# Crystals that contain molybdenum: calculated band gap and effective electron mass

I ran r2SCAN calculations in the unnamed plane-wave code for 10 crystals that contain molybdenum, and the table below gives the band gap and effective electron mass that came out of them. I included the mean atomic mass, though it comes from the formula alone and not from the calculations.

| crystal | band gap (eV) | mean atomic mass (u) | electron mass (mₑ) |
|---|---|---|---|
| MoTeO6 (P4cc) | 0.77 | 39.9 | 0.385 |
| MoSeO6 (Cmmm) | 0.52 | 33.9 | 0.403 |
| ZnMoN2 (P6_3/mmc) | 0.48 | 47.3 | 0.529 |
| MoTe3O12 (P4/m) | 1.50 | 41.9 | 0.732 |
| ZnMoO4 (I4_1/a) | 2.09 | 37.6 | 1.074 |
| CsCuMoS4 (F-43m) | 1.68 | 60.1 | 1.095 |
| MgMoO4 (I4_1/a) | 2.76 | 30.7 | 1.379 |
| CsAgMoS4 (F-43m) | 2.07 | 66.4 | 1.458 |
| SrMoTeO6 (P312) | 1.16 | 45.2 | 2.105 |
| Na2MoO4 (Cmcm) | 4.80 | 29.4 | 4.333 |

The band gap and the effective electron mass broadly go together here, so that a larger band gap usually comes with a larger effective electron mass. Not every pair fits, though. ZnMoO4 has a band gap of 2.09 eV and SrMoTeO6 one of 1.16 eV, so ZnMoO4 is the one with the larger band gap, and still its effective electron mass of 1.074 mₑ is smaller than the 2.105 mₑ of SrMoTeO6. The largest effective electron mass belongs to Na2MoO4 and the smallest effective electron mass belongs to MoTeO6, with values of 4.333 mₑ and 0.385 mₑ.